Calculated values of density and volume per atom follow for 9 crystals that contain silver. Method: PW91. Program: Quantum ESPRESSO 7.5. Mean atomic mass is included for reference. It is derived from the formula alone.

| crystal | mean atomic mass (u) | density (g/cm³) | volume per atom (Å³) |
|---|---|---|---|
| LiAg (CsCl type) | 57.41 | 5.97 | 16.0 |
| AgPt (P4/mmm) | 151.48 | 15.18 | 16.6 |
| AgGaS2 (I-42d) | 60.43 | 4.54 | 22.1 |
| Mg2AgAu (Heusler) | 88.36 | 8.09 | 18.1 |
| AgCl (rock salt) | 71.66 | 5.43 | 21.9 |
| LiAg2Ge (Heusler) | 73.83 | 7.36 | 16.7 |
| ZnAg2Ge (Heusler) | 88.44 | 8.35 | 17.6 |
| TaAgO3 (cubic perovskite) | 67.36 | 8.86 | 12.6 |
| Na2InAgP2 (P-4m2) | 55.10 | 4.19 | 21.9 |

The volume per atom of AgGaS2 is the largest in the set (22.1 Å³). The volume per atom of TaAgO3 is the smallest (12.6 Å³). Crystals with a higher density mostly have a smaller volume per atom. An exception: ZnAg2Ge has a higher density than LiAg (8.35 g/cm³, 5.97 g/cm³), but a larger volume per atom (17.6 Å³, 16.0 Å³). ZnAg2Ge is denser than LiAg although its atoms take up more room. The reason is atomic mass: 88.44 u on average for ZnAg2Ge, against 57.41 u for LiAg. Density is mean atomic mass over volume per atom.

With PW91, volumes are usually a little larger than measured. This makes the densities a little too low.